**Distance to the site's neighbours and change in volume per atom across point defects in crystals that contain cobalt**

This table holds calculated values of distance to the site's neighbours and change in volume per atom for 19 point defects in crystals that contain cobalt. The calculations used PBE and were run in VASP.

```
crystal     crystal structure                                            defect  mean distance to neighbours (Å)  change in volume (%)
ScCo3B2                P6/mmm                                           16.7% C                           1.9630                 -0.87
TiNbCo4                 F-43m                        Mo-doped, cell of 24 atoms                           2.7747                 -0.66
ZrCoP2                 P4/nmm                                          12.5% Hf                           2.8120                 -0.31
TiAlCo2                P4/mmm                                            25% Fe                           2.5104                 -0.03
LiScCoH5               P4/nmm                        Hf-doped, cell of 32 atoms                           2.1499                  0.02
Co2NiSi6                P-3m1                                          12.5% Fe                           2.3118                  0.14
Ti2Co3Rh3               P-4m2                                          16.7% Ni                           2.6080                  0.18
TaNbCo4                 F-43m                        Mn-doped, cell of 24 atoms                           2.3645                  0.51
Co                        hcp  6.25% Fe, −3% biaxial strain in the (0001) plane                           2.4656                  0.62
CoTe2                    Pnnm                                            25% Ni                           2.6291                  1.15
BaCo2As2               I4/mmm                                            10% Zn                           2.4793                  1.57
Co2Pd               CdI2 type                                          12.5% Zn                           2.6236                  1.91
ZrHfCo4Si4               Cmmm                                            25% Ge                           2.3244                  2.13
LiCoO2                 P4/mmm                                           12.5% F                           2.0713                  2.35
Co3S4                   Fd-3m                                          6.25% Te                           2.4771                  2.35
CoAgO2               P6_3/mmc                                            25% Zn                           2.0377                  2.72
CoSi                    P2_13                        In-doped, cell of 32 atoms                           2.6541                  3.03
FeCo                CsCl type                                            25% Ru                           2.5005                  4.89
CoPdO2                   R-3m                        Sb-doped, cell of 28 atoms                           2.0367                  5.34
```

The change in volume per atom spans from -0.87 % for ScCo3B2 with 16.7% C to 5.34 % for Sb-doped CoPdO2. Sorting the crystals by change in volume per atom gives no recognizable pattern in the distance to the site's neighbours. The mean change in volume per atom is 3.47 % for the 3 crystals that contain oxygen and 1.04 % for the remaining ones.